**A survey of crystals that contain rhodium by calculated bulk modulus, density, Poisson's ratio and Young's modulus**

Listed below are 9 crystals that contain rhodium, each with its bulk modulus, density, Poisson's ratio and Young's modulus as calculated with CHGNet 0.3.0 in the chgnet package.

```
crystal     structure  bulk modulus (GPa)  density (g/cm³)  Poisson's ratio  Young's modulus (GPa)
HfRh3B          Pm-3m                 222            11.76           0.4135                 115.35
AlRh        CsCl type                 147             7.95           0.3623                 121.40
LaRh3B          Pm-3m                 154             9.64           0.4399                  55.38
K2NaRhF6        Fm-3m                  42             3.43           0.3440                  39.14
NbRh3      Cu3Au type                 237            11.17           0.4022                 139.26
NdRh3B          Pm-3m                 152             9.93           0.4170                  75.57
CoCuRh4O8       F-43m                 120             6.86           0.3907                  78.94
CeRh3B          Pm-3m                 205             9.99           0.4450                  67.67
MgRh2O4        spinel                 136             6.01           0.4005                  81.33
```

Across the table, the density is highest for HfRh3B (11.76 g/cm³) and lowest for K2NaRhF6 (3.43 g/cm³). Crystals with a higher density mostly have a higher bulk modulus as well. One exception is HfRh3B: its density is higher than that of NbRh3 (11.76 g/cm³ against 11.17 g/cm³), yet its bulk modulus, 222 GPa, is lower than that of NbRh3, 237 GPa. Averaged over the 4 crystals that contain boron, the density comes to 10.33 g/cm³, while the others average 7.08 g/cm³.